**Calculated elastic constant C12, mean nearest-neighbour distance, elastic constant C33 and longitudinal speed of sound across crystals of space group P3m1**

Covered here: 12 crystals of space group P3m1, each with its elastic constant C12, mean nearest-neighbour distance, elastic constant C33 and longitudinal speed of sound as calculated by PBEsol in the unnamed code.

| crystal | C12 (GPa) | mean nearest-neighbour distance (Å) | C33 (GPa) | longitudinal speed of sound (km/s) |
|---|---|---|---|---|
| Al3AsPN | 70 | 2.1582 | 214 | 6.78 |
| Ga3AsPN | 64 | 2.1789 | 197 | 5.42 |
| Ta2Nb2CN3 | 221 | 2.1825 | 779 | 7.29 |
| Zn3CdSeS3 | 53 | 2.3603 | 129 | 4.73 |
| In3AsPN | 52 | 2.3748 | 141 | 4.35 |
| Ga6As5P | 46 | 2.4229 | 160 | 5.04 |
| Zn2Cd2TeS3 | 45 | 2.4382 | 115 | 4.10 |
| Si3Ge3Sn2 | 45 | 2.4653 | 145 | 5.02 |
| GaIn5SbAs5 | 39 | 2.6099 | 110 | 3.97 |
| MgHgTe2 | 33 | 2.7988 | 62 | 3.05 |
| InAu2SnSb | 69 | 2.7996 | 84 | 2.83 |
| Pb3TeSeS | 27 | 3.0366 | 74 | 3.34 |

As a rule, though not always, the entries with a higher elastic constant C12 also show a higher elastic constant C33. Consider InAu2SnSb and Si3Ge3Sn2. Although the elastic constant C12 of InAu2SnSb is higher (69 GPa against 45 GPa), its elastic constant C33 is lower: 84 GPa against 145 GPa. Along the series Al3AsPN 70 GPa, Ga3AsPN 64 GPa, In3AsPN 52 GPa, only one element changes, moving down its group, and the elastic constant C12 falls at each step.